Point defects in crystals that contain oxygen: computed substitution energy, distance to the site's neighbours and change in volume per atom

For 10 point defects in crystals that contain oxygen, substitution energy, distance to the site's neighbours and change in volume per atom were calculated with SevenNet-l3i5 in SevenNet 0.13.0. The table sums up what came out.

| crystal | crystal structure | defect | substitution energy (eV) | mean distance to neighbours (Å) | change in volume (%) |
|---|---|---|---|---|---|
| GaBO3 | R-3c | Ge-doped, cell of 40 atoms | 4.2 | 1.774 | 4.1 |
| Si2N2O | Cmc2_1 | Cl-doped, cell of 30 atoms | 4.2 | 2.154 | 2.7 |
| ZnAg2SiO4 | Pc | Hg-doped, cell of 32 atoms | 2.7 | 2.269 | 2.3 |
| YScAlInO6 | R3 | Zn-doped, cell of 40 atoms | 4.9 | 2.126 | 2.3 |
| SiO2 | P6_322 | F-doped, cell of 36 atoms | 1.9 | 1.772 | 2.0 |
| MgO | I4/mmm | F-doped, −1.2% biaxial strain in the (001) plane, cell of 32 atoms | 1.8 | 2.209 | 1.8 |
| In2O3 | Ia-3 | F-doped, cell of 40 atoms | -0.6 | 2.376 | 1.2 |
| RhO2 | P4_2/mnm | N-doped, cell of 24 atoms | 3.2 | 1.944 | 0.7 |
| SrTiO3 | I4/mcm | Ce-doped, cell of 40 atoms | -0.5 | 2.731 | -0.2 |
| Ta2O5 | Cmmm | Ti-doped, cell of 28 atoms | 1.5 | 1.999 | -0.7 |

In most cases a larger change in volume per atom goes along with a higher substitution energy. Compare F-doped SiO2 with N-doped RhO2: F-doped SiO2 has the larger change in volume per atom, 2.0 % against 0.7 %, and still its substitution energy is lower, 1.9 eV against 3.2 eV. The largest change in volume per atom in the table belongs to Ge-doped GaBO3, at 4.1 %, and the smallest to Ti-doped Ta2O5, at -0.7 %.

Defect energies are for neutral defects, with atoms exchanged with the pure elements.